### Mean nearest-neighbour distance and surface energy of films that contain copper

For each of 12 films that contain copper, the mean nearest-neighbour distance and surface energy were calculated using MEAM as implemented in LAMMPS, and the results are collected in the following table.

```json
[
  {"crystal": "CuPt(10-10)", "crystal structure": "R-3m", "film": "6.3 Å", "mean nearest-neighbour distance (Å)": 2.550, "surface energy (J/m²)": 1.7},
  {"crystal": "Cu2Pt(100)", "crystal structure": "C2/m", "film": "4.0 Å", "mean nearest-neighbour distance (Å)": 2.527, "surface energy (J/m²)": 2.0},
  {"crystal": "Cu3Pt(110)", "crystal structure": "Pmmm", "film": "6.5 Å", "mean nearest-neighbour distance (Å)": 2.526, "surface energy (J/m²)": 1.4},
  {"crystal": "CoCu4(100)", "crystal structure": "C2/m", "film": "14.6 Å", "mean nearest-neighbour distance (Å)": 2.517, "surface energy (J/m²)": 1.4},
  {"crystal": "NiCu6(001)", "crystal structure": "C2/m", "film": "15.0 Å", "mean nearest-neighbour distance (Å)": 2.510, "surface energy (J/m²)": 1.4},
  {"crystal": "NiCu4(001)", "crystal structure": "C2/m", "film": "16.3 Å", "mean nearest-neighbour distance (Å)": 2.508, "surface energy (J/m²)": 1.4},
  {"crystal": "Cu5Pd(100)", "crystal structure": "C2/m", "film": "6.3 Å", "mean nearest-neighbour distance (Å)": 2.488, "surface energy (J/m²)": 1.0},
  {"crystal": "Ni2Cu5(100)", "crystal structure": "C2/m", "film": "12.3 Å", "mean nearest-neighbour distance (Å)": 2.487, "surface energy (J/m²)": 1.4},
  {"crystal": "NiCu5(100)", "crystal structure": "C2/m", "film": "4.1 Å", "mean nearest-neighbour distance (Å)": 2.456, "surface energy (J/m²)": 1.2},
  {"crystal": "NiCu(11-20)", "crystal structure": "R-3m", "film": "3.7 Å", "mean nearest-neighbour distance (Å)": 2.424, "surface energy (J/m²)": 1.6},
  {"crystal": "CoCu(11-20)", "crystal structure": "WC type", "film": "4.9 Å", "mean nearest-neighbour distance (Å)": 2.419, "surface energy (J/m²)": 1.7},
  {"crystal": "Co2Cu(100)", "crystal structure": "I4/mmm", "film": "3.8 Å", "mean nearest-neighbour distance (Å)": 2.403, "surface energy (J/m²)": 1.9}
]
```

The surface energy and the mean nearest-neighbour distance do not appear to be correlated in any obvious way for these crystals. CuPt(10-10) shows the largest mean nearest-neighbour distance of all entries, 2.550 Å. At the other end of the range lies Co2Cu(100), with 2.403 Å.